The defect formation energy and gap between filled and empty levels of 9 point defects in crystals that contain oxygen are tabulated below. I obtained them from calculations with PBEsol, carried out in VASP 6.6.1.

```
crystal   crystal structure                                            defect  defect formation energy (eV)  gap between filled and empty levels (eV)
SrTiO3                 Amm2                      Ti vacancy, cell of 29 atoms                         15.40                                     0.000
BaSnO3     cubic perovskite                      Sn vacancy, cell of 34 atoms                         10.67                                     0.000
GaBO3                  R-3c                      Ga vacancy, cell of 39 atoms                         10.24                                     0.000
GaIn3O6                  R3        In vacancy (site 1 of 3), cell of 39 atoms                          8.22                                     0.000
ScAl3O6                  R3         O vacancy (site 1 of 2), cell of 39 atoms                          6.87                                     2.570
Al2H2SO3                  –  O vacancy (site 3 of 3), sheet, cell of 31 atoms                          4.43                                     2.002
NaMnO2                  P-1                      Mn vacancy, cell of 23 atoms                          2.96                                     0.480
Ta2O5                  C2/c         O vacancy (site 3 of 3), cell of 27 atoms                          2.37                                     0.461
NaAgO                I4/mmm               Ag-on-Na antisite, cell of 36 atoms                          2.30                                     1.202
```

I see a tendency for the gap between filled and empty levels to run against the defect formation energy: where the defect formation energy is higher, the gap between filled and empty levels is mostly smaller. One exception is the O vacancy in ScAl3O6: its defect formation energy is higher than that of the O vacancy in Ta2O5 (6.87 eV against 2.37 eV), yet its gap between filled and empty levels is larger (2.570 eV against 0.461 eV).

The defects are neutral, and their energies are for atoms exchanged with the pure elements.